## Calculated net spin moment per atom and degree of spin polarisation near the Fermi level for crystals of space group P3m1

The table below lists the net spin moment per atom and degree of spin polarisation near the Fermi level of 9 crystals of space group P3m1, calculated with PBEsol in GPAW.

<table>
<tr><th>crystal</th><th>net moment per atom (μB)</th><th>degree of spin polarisation (%)</th></tr>
<tr><td>Ti2Si3Sn2C3</td><td>0.076</td><td>12.8</td></tr>
<tr><td>Co3NiSiSn</td><td>0.273</td><td>32.2</td></tr>
<tr><td>MnCrGeP</td><td>0.343</td><td>47.5</td></tr>
<tr><td>AlCoRh</td><td>0.346</td><td>35.6</td></tr>
<tr><td>TiCo3Cu4</td><td>0.570</td><td>40.1</td></tr>
<tr><td>FeNiSbCl</td><td>0.575</td><td>0.6</td></tr>
<tr><td>MnCrSbP</td><td>1.106</td><td>1.8</td></tr>
<tr><td>Co7Rh3</td><td>1.229</td><td>19.3</td></tr>
<tr><td>FeCoPt</td><td>1.537</td><td>64.0</td></tr>
</table>

Plotted against each other, the net spin moment per atom and the degree of spin polarisation near the Fermi level of these crystals scatter without a clear trend. No crystal here exceeds FeCoPt in degree of spin polarisation near the Fermi level, and none falls below FeNiSbCl, whose value of 0.6 % compares with 64.0 % for FeCoPt. Although TiCo3Cu4 and FeNiSbCl are almost equal in net spin moment per atom (0.570 μB and 0.575 μB), they differ markedly in degree of spin polarisation near the Fermi level (40.1 % and 0.6 %).